# Calculated formation energy, maximum zone-centre phonon frequency without LO shift and Young's modulus for crystals of space group Cm

The table lists the formation energy, maximum zone-centre phonon frequency without LO shift and Young's modulus of 9 crystals of space group Cm, calculated with SevenNet-l3i5+D3(BJ) in SevenNet.

| crystal | formation energy (eV/atom) | max. phonon at Γ, no LO shift (cm⁻¹) | Young's modulus (GPa) |
|---|---|---|---|
| Bi2Sb2Te5S | -0.2330 | 165 | 40.98 |
| AlIn4As4P | -0.2357 | 375 | 66.31 |
| In6Se5S | -0.5065 | 263 | 31.60 |
| Ga6TeSe5 | -0.5143 | 277 | 34.84 |
| Mg3Cd3Se2S4 | -1.0105 | 275 | 90.70 |
| In2SiGeO7 | -1.9997 | 1043 | 133.93 |
| HfTi2Pb3O9 | -2.4515 | 794 | 122.37 |
| ScInO3 | -2.5493 | 637 | 108.08 |
| Al3InO6 | -2.6626 | 797 | 193.15 |

Of the crystals listed, Bi2Sb2Te5S has the highest formation energy, at -0.2330 eV/atom, and Al3InO6 the lowest, at -2.6626 eV/atom. In most cases, a crystal with a higher Young's modulus has a lower formation energy. One exception is Bi2Sb2Te5S. It has a higher Young's modulus than In6Se5S, 40.98 GPa against 31.60 GPa, but a higher formation energy, -0.2330 eV/atom against -0.5065 eV/atom. The 4 crystals that contain oxygen have a mean formation energy of -2.4158 eV/atom. The others average -0.5000 eV/atom.